# A table of elastic constant C12, elastic constant C11, Poisson's ratio and band gap for crystals of space group I4/mmm that contain oxygen

Below are calculated values of the elastic constant C12, elastic constant C11, Poisson's ratio and band gap for 7 crystals of space group I4/mmm that contain oxygen, obtained with PBE in the unnamed plane-wave code.

| crystal | C12 (GPa) | C11 (GPa) | Poisson's ratio | band gap (eV) |
|---|---|---|---|---|
| Zr3NbO8 | 118.0 | 493.6 | 0.3192 | 0.0 |
| Ba3V2O7 | 84.8 | 189.7 | 0.2724 | 0.0 |
| VO2 | 73.7 | 80.7 | 0.4365 | 0.0 |
| Bi2SeO2 | 67.7 | 148.2 | 0.3601 | 0.4 |
| Ba3Zr2O7 | 61.4 | 236.3 | 0.2678 | 3.2 |
| Sr4Hf3O10 | 59.7 | 293.8 | 0.2529 | 3.7 |
| Sc2SeO2 | 58.5 | 224.6 | 0.3694 | 1.2 |

As a rule, though not in every case, the crystals with a larger band gap are those with a lower elastic constant C12. A counterexample is Ba3Zr2O7, whose band gap (3.2 eV) is larger than that of Sc2SeO2 (1.2 eV) but whose elastic constant C12 (61.4 GPa) is higher than the value for Sc2SeO2 (58.5 GPa).